### Change in volume per atom, density of states near the Fermi level and substitution energy for a set of tin-doped crystals

Calculations with r2SCAN in the unnamed code were performed for 11 tin-doped crystals, and the resulting change in volume per atom, density of states near the Fermi level and substitution energy are collected in the table below.

```
crystal,crystal structure,defect,change in volume (%),DOS within 0.4 eV of the Fermi level (states/eV per atom),substitution energy (eV)
NiSi,P2_13,"Sn-doped, cell of 32 atoms",2.920,0.34,1.65
TaMoN2,P-3m1,"Sn-doped, cell of 32 atoms",2.282,0.38,4.40
Zn3Al2Pt3,Pm,"Sn-doped, cell of 32 atoms",2.125,0.28,1.90
MoN,P6_3mc,"Sn-doped, cell of 32 atoms",1.774,0.42,5.02
BaPdSiGe2,I4mm,"Sn-doped, cell of 25 atoms",1.663,0.34,0.08
IrGe4,P3_121,"Sn-doped, cell of 30 atoms",1.473,0.21,0.14
Ti2GaC,P6_3/mmc,"Sn-doped, cell of 32 atoms",1.139,0.34,-0.13
Mg4Ag3Au,Im-3m,"Sn-doped, cell of 32 atoms",1.052,0.28,0.62
La2BiO2,I4/mmm,"Sn-doped, cell of 25 atoms",0.322,0.20,0.78
Sr2Ti2Sb2OF2,I4/mmm,"Sn-doped, cell of 36 atoms",0.283,0.33,1.05
InRh,CsCl type,"Sn-doped, cell of 32 atoms",0.125,0.51,0.37
```

No consistent connection is found between the density of states near the Fermi level and the substitution energy of the crystals listed. The density of states near the Fermi level ranges from 0.20 states/eV per atom for Sn-doped La2BiO2 to 0.51 states/eV per atom for Sn-doped InRh. Only neutral defects were considered, and the pure elements were taken as the source and sink of the exchanged atoms.